Computed elastic constant C33 and formation energy of crystals of space group R3 that contain nitrogen

This table collects calculated elastic constant C33 and formation energy for 7 crystals of space group R3 that contain nitrogen. The method throughout is PBE, and the program is the unnamed code.

| crystal | C33 (GPa) | formation energy (eV/atom) |
|---|---|---|
| TaWMoN3 | 724.81 | -0.51 |
| Zr6CN3 | 349.18 | -1.24 |
| Ge3Sn3N8 | 265.41 | 0.28 |
| Hf3Ge3N8 | 244.08 | -0.60 |
| Sc3Al2GaN6 | 193.32 | -1.27 |
| Y2Sc3GaN6 | 134.38 | -1.40 |
| Sc2AlN3 | 127.57 | -1.53 |

Broadly, the elastic constant C33 follows the formation energy: a higher formation energy mostly goes with a higher elastic constant C33. Compare Ge3Sn3N8 with TaWMoN3: the formation energy of Ge3Sn3N8 is higher (0.28 eV/atom against -0.51 eV/atom), while its elastic constant C33 is lower (265.41 GPa against 724.81 GPa). This runs against the tendency. Of the crystals listed, 3 contain scandium. Their mean elastic constant C33 is 151.76 GPa, while that of the others is 395.87 GPa. Of the crystals listed, TaWMoN3 has the highest elastic constant C33, at 724.81 GPa, and Sc2AlN3 has the lowest elastic constant C33, at 127.57 GPa.